Crystals that contain potassium: calculated band gaps

For this numerical experiment the band gaps of 9 crystals that contain potassium were calculated with revPBE, using GPAW, and the results are collected in the following table. The geometries entering the calculations had been obtained earlier by relaxation with PBE. The mean atomic mass is included for comparison. It follows from the formula and is not an outcome of the calculations.

| crystal | structure | band gap (eV) | mean atomic mass (u) |
|---|---|---|---|
| K2TaNbS6 | Fm-3m | 0.000 | 54 |
| KYPt2Sb2 | Pmm2 | 0.000 | 127 |
| KTl2Bi | Heusler | 0.000 | 164 |
| K8Ag2Au2Bi3Sb | Cm | 0.853 | 104 |
| Cs3KAg2Sb2 | Pm | 1.181 | 112 |
| K4AgAuSb2 | C2/m | 1.186 | 88 |
| KLaSn2O6 | I-42m | 1.467 | 51 |
| K2TaNbO6 | P4mm | 1.598 | 45 |
| KScHf2O6 | Amm2 | 3.475 | 54 |

As a rule, though not without exceptions, the crystals with a higher mean atomic mass are those with a smaller band gap. One pair that departs from this trend is Cs3KAg2Sb2 and K2TaNbS6. Although the mean atomic mass of Cs3KAg2Sb2 is higher (112 u compared with 54 u), its band gap of 1.181 eV is larger than the 0.000 eV found for K2TaNbS6.